The table below lists the calculated effective electron mass, effective hole mass and band gap of 9 crystals of space group R3m. All values were obtained with optB88-vdW in SIESTA 5.4.2. The crystal structures used here had been relaxed beforehand with a different method, PBEsol.

| crystal | electron mass (mₑ) | hole mass (mₑ) | band gap (eV) |
|---|---|---|---|
| Cd5Te4Se | 0.05 | 0.130 | 0.4 |
| Ga4As3P | 0.04 | 0.099 | 0.7 |
| AlGa4As4P | 0.06 | 0.129 | 0.9 |
| ZnSiN2 | 0.24 | 0.635 | 0.9 |
| YScGaInN4 | 0.34 | 0.614 | 1.0 |
| ZrSiC2 | 0.48 | 0.751 | 1.0 |
| Al4As3P | 0.33 | 0.274 | 1.5 |
| SiC | 0.47 | 0.641 | 1.9 |
| LiInH2F2 | 0.53 | 0.861 | 2.2 |

The band gap and the effective electron mass largely move together, so a larger band gap mostly comes with a larger effective electron mass. Compare Al4As3P with ZrSiC2. The band gap is larger for Al4As3P (1.5 eV against 1.0 eV), but the effective electron mass of Al4As3P is smaller (0.33 mₑ against 0.48 mₑ). The values of the band gap span from 0.4 eV, found for Cd5Te4Se, to 2.2 eV, found for LiInH2F2.